Crystals that contain aluminium compared by density, minimum direct gap and mean nearest-neighbour distance

This section collects density, minimum direct gap and mean nearest-neighbour distance for 11 crystals that contain aluminium. The values are results of r2SCAN calculations carried out with VASP 6.6.1.

| crystal | density (g/cm³) | minimum direct gap (eV) | mean nearest-neighbour distance (Å) |
|---|---|---|---|
| Al4InP4N (R3m) | 3.10 | 0.175 | 2.248 |
| ScAlN2 (P4/nmm) | 4.14 | 0.639 | 2.007 |
| AlHgAsSe (R3m) | 6.17 | 0.671 | 2.458 |
| Al3Ga2In3N8 (P3m1) | 5.59 | 0.905 | 1.958 |
| AlB2As3 (I-4m2) | 4.57 | 0.945 | 2.170 |
| ScAlIn2N4 (R3m) | 6.59 | 2.118 | 2.217 |
| Al5GaP6 (P3m1) | 2.64 | 2.624 | 2.367 |
| AlGa5N6 (P31m) | 5.65 | 2.718 | 1.923 |
| AlGa2N3 (R3) | 5.21 | 3.072 | 1.913 |
| Sc2Al3BN6 (Cm) | 3.42 | 3.456 | 1.810 |
| GaAl3N4 (I-42m) | 4.03 | 3.989 | 1.896 |

Comparing the minimum direct gap with the density across the table reveals no consistent pattern. Among these crystals, ScAlIn2N4 has the highest density (6.59 g/cm³), while Al5GaP6 has the lowest (2.64 g/cm³).